**Crystals that contain phosphorus: bulk modulus, Young's modulus, density and Debye temperature**

Values of bulk modulus, Young's modulus, density and Debye temperature for 9 crystals that contain phosphorus are given below. They were computed with tblite using GFN1-xTB.

```
crystal               bulk modulus (GPa)  Young's modulus (GPa)  density (g/cm³)  elastic Debye temperature (K)
In5As3P2 (Imm2)                    58.36                  49.38            5.217                            207
In2AsP (Cm)                        59.78                  51.29            5.111                            214
AlGa2In3As3P3 (P31m)               64.39                  67.84            4.763                            268
Al5GaAs5P (Cm)                     65.69                  78.00            3.851                            331
Al5GaAs5P (Pmm2)                   66.17                  78.49            3.854                            332
Al3GaAs2P2 (Pm)                    66.68                  86.91            3.454                            372
Al7As5P2 (R3m)                     67.90                  79.87            3.443                            357
InP (NiAs type)                    91.41                 107.63            5.880                            321
B5As2P3 (C2)                      158.16                 310.70            3.976                            817
```

- Of all entries, InP has the highest density, at 5.880 g/cm³, and Al7As5P2 the lowest, at 3.443 g/cm³.
- Crystals with a higher density tend to have a lower Debye temperature.
- InP and In2AsP do not follow this tendency. The density of InP is higher (5.880 g/cm³ vs. 5.111 g/cm³), yet its Debye temperature is higher than that of In2AsP (321 K vs. 214 K).
- For the 4 entries that contain indium, the mean density is 5.243 g/cm³. It is 3.716 g/cm³ for all other entries.

The data say nothing about whether the crystals can be prepared. Some of them are purely hypothetical.